### Work function and net spin moment per atom across a set of films that contain cobalt

The table lists 12 films that contain cobalt together with their work function and net spin moment per atom, as calculated with PBEsol in Quantum ESPRESSO.

| crystal | crystal structure | film | work function (eV) | net moment per atom (μB) |
|---|---|---|---|---|
| ZrCoNiSi2(100) | I-4m2 | 3.7 Å | 4.4 | 0.000 |
| CoNiB(110) | Fmmm | 7.1 Å | 4.9 | 0.352 |
| MnCoS2(10-10) | P-3m1 | 8.5 Å | 5.1 | 0.548 |
| MnBe2Co(110) | Heusler | 7.4 Å | 5.0 | 0.853 |
| CoAg(11-20) | R-3m | 5.3 Å | 4.4 | 0.914 |
| CoNiPt(100) | P4/nmm | 5.3 Å | 5.2 | 1.001 |
| Co3Rh2(0001) | – | 10 Å, Rh at the surface | 5.4 | 1.215 |
| Fe2CoNi2(110) | I4mm | 6.9 Å | 4.7 | 1.733 |
| FeCo6(11-20) | R-3m | 6.1 Å | 4.5 | 1.869 |
| MnFeCo(100) | I4mm | 7.0 Å | 4.1 | 2.291 |
| Fe3Co(100) | Pmma | 7.9 Å | 5.0 | 2.416 |
| MnFeCo2(110) | P4mm | 3.4 Å | 4.7 | 2.529 |

The work function ranges from 4.1 eV for MnFeCo(100) up to 5.4 eV for Co3Rh2(0001). As far as this table goes, the work function and the net spin moment per atom look unrelated.